The mean nearest-neighbour distance and band gap below were calculated for 14 crystals of space group P3m1 with WC, using Quantum ESPRESSO. Unlike the other columns, the mean atomic mass is taken from the formula.

```
crystal	mean atomic mass (u)	mean nearest-neighbour distance (Å)	band gap (eV)
ZrNbN2	53	2.0361	0.00
AlGaSbN	58	2.1115	0.00
AlGa2InAs2N2	57	2.1526	0.00
WMoSiC	80	2.2838	0.00
Si5Ge	36	2.3630	0.45
SiGe	50	2.3924	0.27
AlGa3SbAs3	73	2.4832	0.00
Ga2SbAs	84	2.5067	0.00
AlGaSbAs	73	2.5176	0.00
ZnCdTeSe	96	2.5385	0.61
ZrWSi	101	2.5468	0.00
Cd6TeSe3S2	92	2.5915	0.00
HgCdSe2	118	2.6479	0.00
Al2InBi3	133	2.7728	0.00
```

The largest mean nearest-neighbour distance belongs to Al2InBi3 at 2.7728 Å, the smallest mean nearest-neighbour distance to ZrNbN2 at 2.0361 Å. Crystals with a larger mean nearest-neighbour distance mostly have a higher mean atomic mass as well. One exception is Si5Ge compared with AlGaSbN: a larger mean nearest-neighbour distance (2.3630 Å against 2.1115 Å), but a lower mean atomic mass (36 u against 58 u). SiGe and AlGa2InAs2N2 are another exception: SiGe has the larger mean nearest-neighbour distance (2.3924 Å against 2.1526 Å), but its mean atomic mass is lower (50 u against 57 u).